# Computed mean nearest-neighbour distance, band gap and ionisation energy in films that contain tellurium

The table below lists the mean nearest-neighbour distance, band gap and ionisation energy of 14 films that contain tellurium, which I calculated with PBEsol in GPAW 26.7.0.

| crystal | crystal structure | film | mean nearest-neighbour distance (Å) | band gap (eV) | ionisation energy (eV) |
|---|---|---|---|---|---|
| GeSnTe2(11-20) | C2/m | 8.6 Å | 2.82 | 0.3 | 4.43 |
| Ge2Sb2Te5(100) | P-1 | 10.2 Å | 2.79 | 0.2 | 4.52 |
| Ge3SnTe4(010) | Cm | 10.6 Å | 2.76 | 0.4 | 4.62 |
| Pb5Te2Se3(100) | C2/m | 6.4 Å | 2.84 | 0.8 | 4.70 |
| MnZnCdTe3(010) | Imm2 | 8.8 Å | 2.64 | 0.5 | 4.73 |
| GaCuTeS(11-20) | R3m | 7.9 Å | 2.33 | 0.7 | 4.85 |
| Zn4TeSe3(10-10) | – | 14 Å, Te at the surface | 2.44 | 1.0 | 4.88 |
| Hg2TeSe(110) | Pmc2_1 | 7.8 Å | 2.64 | 0.6 | 5.10 |
| InAuTe2(11-20) | P3m1 | 9.1 Å | 2.73 | 0.9 | 5.10 |
| CdTe(110) | zinc blende | 9.3 Å | 2.76 | 1.4 | 5.27 |
| TeO2(001) | P4_32_12 | 9.3 Å | 1.88 | 2.4 | 5.32 |
| Hg2TeS(11-20) | P3m1 | 4.4 Å | 2.52 | 1.6 | 5.37 |
| ZnCd3Te4(010) | Cm | 4.5 Å | 2.65 | 2.4 | 5.57 |
| MgTe(11-20) | – | 9 Å, Te at the surface | 2.74 | 2.7 | 5.96 |

There was a general tendency for a larger band gap to go with a higher ionisation energy. This did not hold for Pb5Te2Se3(100) compared with Hg2TeSe(110). With a larger band gap of 0.8 eV against 0.6 eV, Pb5Te2Se3(100) still had a lower ionisation energy, 4.70 eV against 5.10 eV.